## Table of lattice parameter a and maximum zone-centre phonon frequency without LO shift, crystals of space group P2_13 that contain silicon

The following table contains the lattice parameter a and maximum zone-centre phonon frequency without LO shift of 8 crystals of space group P2_13 that contain silicon. All values are calculated, using PET-MAD-S 1.6 in UPET 0.3.1.

| crystal | a (Å) | max. phonon at Γ, no LO shift (cm⁻¹) |
|---|---|---|
| PdSi | 4.84 | 269.67 |
| PtSi | 4.93 | 294.23 |
| IrSi | 4.74 | 331.90 |
| NiSi | 4.47 | 383.63 |
| RuSi | 4.72 | 402.93 |
| CoSi | 4.38 | 439.84 |
| OsSi | 4.75 | 466.24 |
| FeSi | 4.41 | 467.71 |

Of the crystals in the table, PtSi has the largest lattice parameter a (4.93 Å) and CoSi the smallest (4.38 Å). In most cases, a crystal with a larger lattice parameter a has a lower maximum zone-centre phonon frequency without LO shift. The tendency does not hold for OsSi and NiSi. Although the lattice parameter a of OsSi is larger (4.75 Å, compared with 4.47 Å), its maximum zone-centre phonon frequency without LO shift of 466.24 cm⁻¹ is higher than the 383.63 cm⁻¹ of NiSi. Along NiSi 4.47 Å, PdSi 4.84 Å, PtSi 4.93 Å, where a single element moves down its group, each step brings a larger value of the lattice parameter a. Although the lattice parameter a is almost identical for IrSi and OsSi, at 4.74 Å and 4.75 Å, their maximum zone-centre phonon frequency without LO shift differs markedly: 331.90 cm⁻¹ against 466.24 cm⁻¹.